Crystals of space group R-3m compared by minimum direct gaps

The table below lists the minimum direct gaps of 11 crystals of space group R-3m, as calculated with r2SCAN in GPAW 26.7.0. The crystal structures had been relaxed beforehand with another method, PBEsol. The mean atomic mass follows from the formula of each crystal and is not among the calculated results.

<table>
<tr><th>crystal</th><th>mean atomic mass (u)</th><th>minimum direct gap (eV)</th></tr>
<tr><td>B</td><td>10.8</td><td>1.9</td></tr>
<tr><td>Li4AsCl</td><td>23.0</td><td>0.8</td></tr>
<tr><td>CaMgS2</td><td>32.1</td><td>4.2</td></tr>
<tr><td>SrMgS2</td><td>44.0</td><td>4.0</td></tr>
<tr><td>YGaN2</td><td>46.7</td><td>2.4</td></tr>
<tr><td>K4CdP2</td><td>47.2</td><td>1.3</td></tr>
<tr><td>SiGe</td><td>50.4</td><td>0.8</td></tr>
<tr><td>BaMgS2</td><td>56.4</td><td>3.0</td></tr>
<tr><td>YInN2</td><td>57.9</td><td>2.5</td></tr>
<tr><td>LiScTe2</td><td>76.8</td><td>1.5</td></tr>
<tr><td>LuAgO2</td><td>78.7</td><td>3.4</td></tr>
</table>

- In this table, minimum direct gap and mean atomic mass show no clear relation to each other.
- Averaged over the 3 crystals that contain magnesium, the minimum direct gap is 3.7 eV. Over the remaining crystals it is 1.8 eV.
- Along CaMgS2 4.2 eV, SrMgS2 4.0 eV, BaMgS2 3.0 eV, where one element moves down its group while the rest stay the same, the minimum direct gap decreases step by step.